Using GPAW 26.7.0, we computed the formation energy, density and mean nearest-neighbour distance of 7 crystals that contain sulfur at the PBEsol level. The results are listed in the table.

```
crystal	structure	formation energy (eV/atom)	density (g/cm³)	mean nearest-neighbour distance (Å)
Ti2GaTlS6	Pmm2	-0.779	4.104	2.330
Sr2SO	P4/mmm	-2.257	4.130	2.820
InCdPS	R3m	-0.422	4.824	2.518
In4Cu4Se5S3	Imm2	-0.447	5.476	2.373
Cd2Sn2SeS3	Pm	-0.477	5.927	2.760
HgSnS2	P3m1	-0.279	6.079	2.778
GePbSeS	Pmn2_1	-0.384	6.795	2.687
```

In general, the density increases with the formation energy, so that a higher formation energy mostly goes along with a higher density. This trend is not without exceptions. InCdPS has a higher formation energy than Cd2Sn2SeS3 (-0.422 eV/atom against -0.477 eV/atom), yet its density is lower (4.824 g/cm³ against 5.927 g/cm³). For the 3 crystals that contain selenium, we obtain a mean density of 6.066 g/cm³, while the rest average 4.784 g/cm³.